## Calculated densities of states near the Fermi level of crystals of two elements

The table lists densities of states near the Fermi level for 14 crystals of two elements, calculated with PBEsol in SIESTA. Mean atomic masses come from the chemical formulas, not from the calculations.

| crystal | structure | mean atomic mass (u) | DOS within 0.2 eV of the Fermi level (states/eV per atom) |
|---|---|---|---|
| LuNi2 | cubic Laves | 97.45 | 0.625 |
| PdSi | P2_13 | 67.25 | 0.297 |
| TaC | rock salt | 96.48 | 0.310 |
| GaTe | rock salt | 98.66 | 0.386 |
| LaMg | CsCl type | 81.61 | 0.949 |
| GaBi | rock salt | 139.35 | 0.570 |
| ScGa2 | P6/mmm | 61.47 | 0.386 |
| ZrTi | CsCl type | 69.55 | 2.022 |
| RhPb | CsCl type | 155.06 | 1.212 |
| PdH | rock salt | 53.71 | 0.227 |
| Zr2Al | I4/mcm | 69.81 | 1.086 |
| Ni3N | P6_322 | 47.52 | 0.615 |
| ZrV2 | cubic Laves | 64.37 | 1.901 |
| GaAs | rock salt | 72.32 | 0.552 |

The density of states near the Fermi level and the mean atomic mass show no clear relation here. Averaged over the 3 crystals that contain zirconium, the density of states near the Fermi level is 1.670 states/eV per atom. The others average 0.557 states/eV per atom. The density of states near the Fermi level hardly separates LuNi2 (0.625 states/eV per atom) from Ni3N (0.615 states/eV per atom), yet the mean atomic mass does: 97.45 u for the first, 47.52 u for the second. Of all entries, PdH shows the lowest density of states near the Fermi level, 0.227 states/eV per atom, and ZrTi the highest density of states near the Fermi level, 2.022 states/eV per atom.